Below are formation energy and lattice parameter a of 13 crystals of space group P3m1. None of the values is measured. They were computed in GPAW 26.7.0 with PBE+D3(BJ).

| crystal | formation energy (eV/atom) | a (Å) |
|---|---|---|
| ZrHfTi2S8 | -1.53 | 3.50 |
| Ti2Mo2SeS7 | -1.09 | 3.23 |
| TiPtS4 | -0.91 | 3.47 |
| TaNb3Se8 | -0.85 | 3.42 |
| ZrNbSn4Se6S6 | -0.68 | 3.67 |
| NbMo3Te4Se4 | -0.50 | 3.41 |
| HfPd2Te4Se2 | -0.46 | 3.89 |
| In8Te2Se3S3 | -0.46 | 4.04 |
| Al2Ag2Se3S | -0.38 | 4.01 |
| GaTlSeS | -0.37 | 3.87 |
| HgSnSe3 | -0.19 | 3.98 |
| Bi5SbTe6 | -0.17 | 4.40 |
| CuBiSbCl | -0.13 | 4.02 |

At the top of the lattice parameter a range is Bi5SbTe6, with 4.40 Å. At the bottom is Ti2Mo2SeS7, with 3.23 Å. The lattice parameter a and the formation energy tend to rise together. Crystals with a larger lattice parameter a mostly have a higher formation energy. Not every pair fits. For ZrHfTi2S8, the lattice parameter a is 3.50 Å, larger than the 3.41 Å of NbMo3Te4Se4. Its formation energy of -1.53 eV/atom is lower than the -0.50 eV/atom of NbMo3Te4Se4. A mean lattice parameter a of 3.40 Å holds for the 3 crystals that contain titanium. The remaining ones average 3.87 Å. ZrHfTi2S8 and TiPtS4 match closely in lattice parameter a (3.50 Å, 3.47 Å). They part clearly in formation energy (-1.53 eV/atom, -0.91 eV/atom).